# Net spin moment per atom, work function, density of states near the Fermi level and surface energy of films with (0001) faces

For 6 films with (0001) faces, the table gives the net spin moment per atom, work function, density of states near the Fermi level and surface energy, as calculated with PBEsol in SIESTA 5.4.2.

\begin{tabular}{lrrrrrr}
\hline
crystal & crystal structure & film & net moment per atom (μB) & work function (eV) & DOS within 0.2 eV of the Fermi level (states/eV per atom) & surface energy (J/m²) \\
\hline
V2O3(0001) & R-3c & 4.7 Å & 0.8 & 2.751 & 0.670 & 1.98 \\
VGaSb(0001) & P3\_112 & 4.6 Å & 0.0 & 4.087 & 0.563 & 0.91 \\
Fe3Sn(0001) & P6\_3/mmc & 4.3 Å & 1.9 & 4.425 & 1.139 & 1.73 \\
Ni(0001) & R-3m & 12.0 Å & 0.7 & 4.974 & 1.840 & 2.62 \\
Co3Ru(0001) & P6\_3/mmc & 8.0 Å & 0.9 & 5.048 & 1.820 & 2.97 \\
TiCoO3(0001) & R-3 & 4.6 Å & 0.6 & 5.375 & 0.459 & 0.94 \\
\hline
\end{tabular}

TiCoO3(0001) has the largest work function in the table, 5.375 eV, and V2O3(0001) the smallest, 2.751 eV. In this table, surface energy and work function show no clear relation.